The formation energy and volume per atom shown here for 15 crystals that contain copper were not measured but calculated, with MACE-MPA-0 as implemented in MACE. Values of the mean atomic mass were taken from the chemical formula and did not come from the calculations.

| crystal | mean atomic mass (u) | formation energy (eV/atom) | volume per atom (Å³) |
|---|---|---|---|
| CoCuAg (P2_1/m) | 76.78 | 0.273 | 13.9 |
| Ni2CuAg (F-43m) | 72.20 | 0.246 | 13.0 |
| Cu3Ag3Sn2 (P-6m2) | 93.96 | 0.065 | 17.1 |
| Mn2In8CuAu (P422) | 107.41 | 0.003 | 21.4 |
| AlCu2Ag (F-43m) | 65.49 | −0.055 | 14.1 |
| NiCu9Pt2 (P4/mmm) | 85.06 | −0.087 | 12.6 |
| Cu2Pt (Immm) | 107.39 | −0.133 | 13.3 |
| Al8Cu3Ru (C222) | 42.30 | −0.269 | 15.1 |
| NiCu2Pd3Sn2 (Pmmm) | 92.81 | −0.275 | 15.3 |
| Al2CuRh (P4/mmm) | 55.10 | −0.657 | 13.3 |
| ZnCu3O4 (Cmmm) | 40.00 | −0.747 | 9.8 |
| Cu2H3ClO3 (R-3m) | 23.73 | −0.917 | 11.1 |
| Zn3CuO4 (Pm) | 40.46 | −1.285 | 12.3 |
| TaNbCu2O6 (R3) | 49.69 | −2.047 | 11.5 |
| MgAl3GaCuO8 (R3m) | 26.18 | −2.564 | 10.0 |

On the whole, the volume per atom increased with the mean atomic mass, so that crystals with a higher mean atomic mass mostly had a larger volume per atom. A comparison of NiCu9Pt2 and Al8Cu3Ru gave a contrary result: NiCu9Pt2 had a higher mean atomic mass (85.06 u, against 42.30 u for Al8Cu3Ru), but its volume per atom was smaller (12.6 Å³, against 15.1 Å³). The volume per atom ranged from 9.8 Å³ for ZnCu3O4 to 21.4 Å³ for Mn2In8CuAu.